Table of work function, surface energy and density of states near the Fermi level for films that contain carbon

For 16 films that contain carbon, the table gives the work function, surface energy and density of states near the Fermi level calculated with r2SCAN in GPAW.

\begin{tabular}{lrrrrr}
\hline
crystal & crystal structure & film & work function (eV) & surface energy (J/m²) & DOS within 0.2 eV of the Fermi level (states/eV per atom) \\
\hline
ZrTi2CN2(110) & I4mm & 8.7 Å & 2.8 & 1.46 & 0.263 \\
Y2C(10-11) & R-3m & 9.1 Å & 2.9 & 1.26 & 0.998 \\
NbVC(11-20) & P3m1 & 7.5 Å & 3.4 & 3.19 & 0.675 \\
Hf2NbC3(001) & I4/mmm & 6.8 Å & 3.4 & 1.83 & 0.241 \\
HfTaC2(11-20) & R-3m & 8.0 Å & 3.6 & 3.62 & 0.253 \\
ZrVC2(11-20) & R-3m & 4.7 Å & 3.8 & 3.10 & 0.469 \\
V2SiC(11-20) & R-3m & 5.7 Å & 3.9 & 2.33 & 0.745 \\
SnC(11-20) & R-3m & 5.3 Å & 4.0 & 0.63 & 0.334 \\
TiTa2C3(001) & Immm & 18.7 Å & 4.0 & 3.87 & 0.303 \\
TaAlSiC(11-20) & R3m & 9.1 Å & 4.1 & 1.90 & 0.310 \\
TiCrC2(11-20) & R-3m & 7.3 Å & 4.4 & 2.96 & 0.548 \\
MoSiC2(11-20) & R3m & 9.3 Å & 4.5 & 1.94 & 0.425 \\
TiC(001) & rock salt & 12.9 Å & 4.6 & 1.77 & 0.120 \\
Ge3Sn2C(11-20) & P3m1 & 5.9 Å & 4.6 & 0.65 & 0.443 \\
Ge5C(11-20) & P3m1 & 5.7 Å & 4.8 & 0.65 & 0.321 \\
SiC(100) & Pmma & 4.5 Å & 5.1 & 1.90 & 0.441 \\
\hline
\end{tabular}

Of all entries, TiTa2C3(001) has the highest surface energy, at 3.87 J/m², and SnC(11-20) the lowest, at 0.63 J/m². There is no clear link between work function and surface energy among these crystals. Of the crystals in the table, 3 contain tantalum. Their mean surface energy is 3.13 J/m², while the remaining ones average 1.82 J/m².